## Computed lattice parameter a and bulk modulus of crystals with the half-Heusler structure

Listed below are the lattice parameter a and bulk modulus of 19 crystals with the half-Heusler structure. The values were calculated with Quantum ESPRESSO at the PBEsol level. The values of the mean atomic mass are derived from the composition alone and are not results of the calculations.

```
crystal  a (Å)  mean atomic mass (u)  bulk modulus (GPa)
NaSrSb    7.56                  77.5               26.11
LiAgTe    6.50                  80.8               46.45
HfIrSb    6.28                 164.2              169.09
YNiSb     6.27                  89.8              102.00
LiInSi    6.19                  49.9               54.93
ScNiBi    6.17                 104.2              100.78
ZrPdGe    6.09                  90.1              145.18
HfIrAs    6.08                 148.5              173.58
TiAlAu    6.04                  90.6              130.36
ZrRhAs    6.04                  89.7              163.51
TiGaAu    6.02                 104.9              133.78
HfPdSi    6.01                 104.3              158.37
MgNiSb    6.01                  68.3               93.40
TaIrGe    5.96                 148.6              216.94
NbFeSb    5.89                  90.2              184.35
TiRhAs    5.83                  75.2              173.48
VFeSb     5.72                  76.2              179.79
ScNiP     5.61                  44.9              142.76
ZrNF      5.15                  41.4              214.80
```

In most cases, the bulk modulus is lower where the lattice parameter a is larger. An exception is provided by HfIrSb and MgNiSb: HfIrSb has the larger lattice parameter a (6.28 Å against 6.01 Å), yet its bulk modulus is higher (169.09 GPa against 93.40 GPa).

Similar lattice parameters a are obtained for MgNiSb and TaIrGe (6.01 Å against 5.96 Å), whereas their bulk moduli are clearly distinct (93.40 GPa against 216.94 GPa). The bulk moduli range from 26.11 GPa for NaSrSb to 216.94 GPa for TaIrGe. Averaged over the 3 crystals that contain iridium, the bulk modulus amounts to 186.54 GPa. The average over the rest of the table is 128.13 GPa.